## The density of states near the Fermi level, maximum atomic spin moment and volume per atom of crystals that contain copper

The density of states near the Fermi level, maximum atomic spin moment and volume per atom of 12 crystals that contain copper were computed with PBEsol. VASP was used for all runs, and the table shows the results. Whether every crystal in this list can be made is not shown by these calculations. Some are known only on paper.

```
crystal	DOS within 0.2 eV of the Fermi level (states/eV per atom)	max. spin moment of an atom (μB)	volume per atom (Å³)
Zn4CuO5 (R3m)	0.318	0.23	11.7
NiCu9 (P-6m2)	0.406	0.10	11.2
MnCuF4 (Cmmm)	0.449	4.17	11.8
MnCu3 (Pmmm)	0.556	3.29	11.8
AlCoCu4Ag2 (Pmm2)	0.710	1.48	13.0
Sc2V2CoCu (P4/mmm)	0.800	0.64	14.9
CoCu3 (Pmmm)	0.847	1.45	11.1
Co3NiCu3Hg (P-6m2)	0.886	1.53	12.0
ScVCu2 (P4/mmm)	0.998	1.21	14.6
CoNiCu (C2)	1.197	1.63	10.7
Co3Cu2Pt (Cmmm)	1.273	1.63	11.7
LaCeCu4 (F-43m)	1.499	0.51	17.0
```

No clear link between the volume per atom and the density of states near the Fermi level appears in these results. LaCeCu4 has the highest density of states near the Fermi level in the table, 1.499 states/eV per atom. Zn4CuO5 has the lowest, 0.318 states/eV per atom.